Calculated values of density and volume per atom for 11 crystals that contain gallium follow. Method: PET-MAD-S 1.6. Program: UPET 0.3.1. Unlike the other columns, the mean atomic mass follows directly from the formula.

| crystal | density (g/cm³) | mean atomic mass (u) | volume per atom (Å³) |
|---|---|---|---|
| Ga3AlN4 (R-3m) | 6.7 | 36.52 | 9.079 |
| Sc2AlGaN4 (P4mm) | 5.0 | 30.33 | 10.149 |
| GaInN2 (F-43m) | 6.6 | 53.14 | 13.460 |
| AlGaPN (Cm) | 3.9 | 35.42 | 15.013 |
| Al3Ga2P4N (Imm2) | 3.3 | 35.83 | 18.138 |
| ZnGa2S4 (P1) | 3.8 | 47.58 | 20.907 |
| Al3Ga2As2P3 (Imm2) | 3.6 | 46.32 | 21.358 |
| GaIn2As2P (I-4m2) | 5.2 | 80.03 | 25.629 |
| GaIn2As3 (P6_3mc) | 5.5 | 87.35 | 26.601 |
| AlGa3Sb4 (P-4m2) | 5.2 | 90.40 | 29.067 |
| GaSnTe2 (P4/mmm) | 6.3 | 110.91 | 29.273 |

Ga3AlN4 sits at the bottom in volume per atom with 9.079 Å³. GaSnTe2 sits at the top with 29.273 Å³. Where the mean atomic mass is higher, the volume per atom is usually larger too.

Compare Ga3AlN4 and AlGaPN: mean atomic mass 36.52 u against 35.42 u, volume per atom 9.079 Å³ against 15.013 Å³. Despite the higher mean atomic mass, Ga3AlN4 has the smaller volume per atom. Likewise, GaInN2 has a higher mean atomic mass than Al3Ga2P4N (53.14 u, 35.83 u), and still its volume per atom of 13.460 Å³ is smaller than the 18.138 Å³ found for Al3Ga2P4N. Of the listed crystals, 5 contain nitrogen. Their mean volume per atom is 13.168 Å³, against 25.473 Å³ for the remainder. Similar mean atomic mass, different volume per atom: Ga3AlN4 with 36.52 u and 9.079 Å³, Al3Ga2P4N with 35.83 u and 18.138 Å³.